Using VASP at the rev-vdW-DF2 level, the density, formation energy and mean nearest-neighbour distance were computed for 9 crystals that contain tin, and the table below reports them. While the other values are calculated, the mean atomic mass is simply obtained from the chemical formula.

| crystal | mean atomic mass (u) | density (g/cm³) | formation energy (eV/atom) | mean nearest-neighbour distance (Å) |
|---|---|---|---|---|
| SnPbSbH (Amm2) | 112.17 | 7.991 | 0.276 | 2.7167 |
| ZnSnPbS3 (P3m1) | 81.24 | 5.880 | −0.571 | 2.6614 |
| GeSnSeS (P2_1/m) | 75.59 | 5.209 | −0.423 | 2.5614 |
| WSnS4 (P2/m) | 71.80 | 5.661 | −0.538 | 2.4457 |
| Sn2SeS3 (Cm) | 68.76 | 4.785 | −0.464 | 2.6186 |
| NbSn2BiO6 (R3) | 63.53 | 5.928 | −1.847 | 2.0759 |
| TiSn2SeS5 (P3m1) | 58.28 | 4.358 | −0.759 | 2.5506 |
| GeSnO2 (I4mm) | 55.83 | 5.741 | −1.331 | 2.1234 |
| Mo3SnS8 (Pmm2) | 55.25 | 4.802 | −0.690 | 2.4351 |

Of the crystals in the table, SnPbSbH has the largest mean nearest-neighbour distance, at 2.7167 Å, and NbSn2BiO6 the smallest mean nearest-neighbour distance, at 2.0759 Å. Comparing the columns shows that a larger mean nearest-neighbour distance mostly accompanies a higher formation energy, even if the pattern has exceptions. The tendency does not hold for GeSnSeS and ZnSnPbS3. Here the crystal with the higher formation energy is GeSnSeS (−0.423 eV/atom against −0.571 eV/atom), but the mean nearest-neighbour distance of GeSnSeS (2.5614 Å) is smaller than that of ZnSnPbS3 (2.6614 Å).